## Calculated density and effective hole mass for crystals of four elements

Here are density and effective hole mass for 14 crystals of four elements. All values come from PBE calculations run in Quantum ESPRESSO 7.5.

| crystal | density (g/cm³) | hole mass (mₑ) |
|---|---|---|
| Y2TaBiO7 (Imma) | 7.3 | 2.55 |
| Li2HfWO6 (R3) | 7.2 | 2.36 |
| CdPbSeS (R3m) | 7.1 | 0.47 |
| Sr2HfTiO6 (Fm-3m) | 6.3 | 1.25 |
| LiSn2SbO6 (R3) | 5.9 | 1.74 |
| Tl2SnPbI6 (P4/m) | 5.3 | 0.18 |
| LaScAl2O6 (R32) | 5.3 | 1.02 |
| LaY2ScO6 (R3) | 5.3 | 2.01 |
| Sc8AlInN10 (P-1) | 4.7 | 0.48 |
| ScAlGa2N4 (P-4m2) | 4.6 | 0.91 |
| B4SbAsP2 (R3m) | 4.5 | 0.30 |
| MgCd3Se2S2 (P3m1) | 4.4 | 0.36 |
| AlGaIn2P4 (P-42m) | 4.0 | 0.20 |
| Al2GaAs2P (Imm2) | 3.7 | 0.22 |

There is a general tendency for a larger effective hole mass to come with a higher density. LaY2ScO6 and CdPbSeS don't fit this. The effective hole mass of LaY2ScO6 is larger (2.01 mₑ vs. 0.47 mₑ), but its density of 5.3 g/cm³ is lower than the 7.1 g/cm³ of CdPbSeS. Y2TaBiO7 comes out with the highest density, 7.3 g/cm³. The lowest density belongs to Al2GaAs2P, at 3.7 g/cm³. Splitting the table: the 3 crystals that contain phosphorus average 4.1 g/cm³ in density, the rest 5.8 g/cm³.